## Gap between filled and empty levels and maximum atomic spin moment of point defects in crystals that contain arsenic

The following table gives calculated values of gap between filled and empty levels and maximum atomic spin moment for 14 point defects in crystals that contain arsenic. All calculations used HSE06 and were run in VASP 6.6.1. The crystal structures were relaxed beforehand with r2SCAN.

```
crystal     crystal structure                                            defect  gap between filled and empty levels (eV)  max. spin moment of an atom (μB)
Al5As2P3                I-4m2  Al-on-P antisite (site 1 of 2), cell of 50 atoms                                      0.78                             0.171
Mg2BiAsO6                Cmcm                                           4.17% P                                      1.96                             0.338
CdSiAs2                 I-42d                        Ge-doped, cell of 32 atoms                                      0.43                             0.250
Ga2InAs3                 Pmm2               As-on-In antisite, cell of 24 atoms                                      0.24                             0.000
Al3AsPN                  Imm2                 As interstitial, cell of 31 atoms                                      0.80                             0.288
Al5Ga3AsP7                R3m                 Ga interstitial, cell of 49 atoms                                      0.00                             0.056
LaAsO4                 I4_1/a                        Ge-doped, cell of 24 atoms                                      0.36                             0.208
K2SnAs2                  Ibam                        Bi-doped, cell of 30 atoms                                      0.60                             0.102
ScAsO4               I4_1/amd                  H interstitial, cell of 37 atoms                                      2.10                             0.254
In2AsP                    R3m                In-on-P antisite, cell of 28 atoms                                      0.05                             0.002
Al2CuAsSe2              I-4m2                        Bi-doped, cell of 30 atoms                                      0.76                             0.277
Al3SbAs2                I-4m2               Al-on-Sb antisite, cell of 30 atoms                                      0.63                             0.160
In3SbAs2                   Cm        In vacancy (site 5 of 6), cell of 23 atoms                                      0.00                             0.210
AlGaAsP                  Pmm2               Ga-on-As antisite, cell of 32 atoms                                      0.10                             0.001
```

In general, the larger the maximum atomic spin moment, the larger the gap between filled and empty levels, although the trend is not strict. The trend does not hold for every pair. The In vacancy in In3SbAs2 has the larger maximum atomic spin moment (0.210 μB against 0.102 μB), yet its gap between filled and empty levels is smaller than that of Bi-doped K2SnAs2 (0.00 eV against 0.60 eV). The tendency fails for Ge-doped CdSiAs2 and the Al-on-P antisite in Al5As2P3 too. Although the maximum atomic spin moment of Ge-doped CdSiAs2, 0.250 μB, is larger than that of the Al-on-P antisite in Al5As2P3, 0.171 μB, the gap between filled and empty levels of Ge-doped CdSiAs2, 0.43 eV, is smaller than that of the Al-on-P antisite in Al5As2P3, 0.78 eV.